Ionisation energy and band gap of films that contain selenium

The following table contains calculated ionisation energy and band gap for 8 films that contain selenium. The calculations used PBE+D4 as implemented in VASP. These calculations used structures relaxed in advance with PBE.

| crystal | crystal structure | film | ionisation energy (eV) | band gap (eV) |
|---|---|---|---|---|
| Cd2SeS(11-20) | R-3m | 7.9 Å | 5.17 | 0.27 |
| Bi2Se3(001) | Pnma | 22.9 Å | 5.39 | 1.01 |
| In2Se3(100) | Imm2 | 6.2 Å | 5.75 | 1.41 |
| BaSe(110) | rock salt | 18.9 Å | 3.90 | 1.67 |
| Zn2CdSeS2(100) | Imm2 | 6.0 Å | 5.79 | 1.88 |
| Mg5TeSe3S(100) | Imm2 | 8.6 Å | 5.47 | 2.02 |
| Zn3Se2S(11-20) | P3m1 | 6.0 Å | 5.81 | 2.07 |
| Si5Se2O8(001) | – | 9 Å, Se at the surface | 6.45 | 2.39 |

A larger band gap tends to accompany a higher ionisation energy, though not in every case. Although BaSe(110) has a larger band gap than Bi2Se3(001) (1.67 eV and 1.01 eV), its ionisation energy of 3.90 eV is lower than the 5.39 eV of Bi2Se3(001). The band gap is largest for Si5Se2O8(001), at 2.39 eV, and smallest for Cd2SeS(11-20), at 0.27 eV.